Comparing crystals of space group Pm-3 that contain platinum by density, formation energy and lattice parameter a

Below you will find 13 crystals of space group Pm-3 that contain platinum. Their density, formation energy and lattice parameter a were calculated with PET-OMAD-S, and UPET was the program used.

<table>
<tr><th>crystal</th><th>density (g/cm³)</th><th>formation energy (eV/atom)</th><th>a (Å)</th></tr>
<tr><td>AgPtMo6</td><td>11.91</td><td>0.120</td><td>4.966</td></tr>
<tr><td>CuPtMo6</td><td>11.70</td><td>-0.011</td><td>4.910</td></tr>
<tr><td>PtRhMo6</td><td>12.03</td><td>-0.058</td><td>4.941</td></tr>
<tr><td>AlPtW6</td><td>17.92</td><td>-0.067</td><td>4.970</td></tr>
<tr><td>TiPtMo6</td><td>11.05</td><td>-0.102</td><td>4.973</td></tr>
<tr><td>PtIrMo6</td><td>13.21</td><td>-0.104</td><td>4.947</td></tr>
<tr><td>AlPtMo6</td><td>11.00</td><td>-0.218</td><td>4.938</td></tr>
<tr><td>PtMo6Si</td><td>11.20</td><td>-0.282</td><td>4.911</td></tr>
<tr><td>Nb6AuPt</td><td>11.52</td><td>-0.288</td><td>5.153</td></tr>
<tr><td>Ta6GaPt</td><td>16.65</td><td>-0.297</td><td>5.126</td></tr>
<tr><td>Ta6AlPt</td><td>16.04</td><td>-0.309</td><td>5.134</td></tr>
<tr><td>Nb6AlPt</td><td>9.55</td><td>-0.328</td><td>5.136</td></tr>
<tr><td>Nb6GaPt</td><td>10.12</td><td>-0.332</td><td>5.128</td></tr>
</table>

One trend stands out: when the formation energy is higher, the lattice parameter a is in most cases smaller. Not every pair follows it. Compare AgPtMo6 and PtMo6Si: the formation energy of AgPtMo6 is 0.120 eV/atom, that of PtMo6Si is -0.282 eV/atom, but for the lattice parameter a we find 4.966 Å for AgPtMo6 and 4.911 Å for PtMo6Si, so the lattice parameter a of AgPtMo6 is larger. For a further exception, take AlPtW6 and AlPtMo6. You would expect AlPtW6, with the higher formation energy of -0.067 eV/atom against -0.218 eV/atom, to follow the trend. Its lattice parameter a, however, is larger: 4.970 Å for AlPtW6 compared with 4.938 Å for AlPtMo6. The 7 crystals that contain molybdenum have a mean lattice parameter a of 4.941 Å. For the others, the mean is 5.108 Å.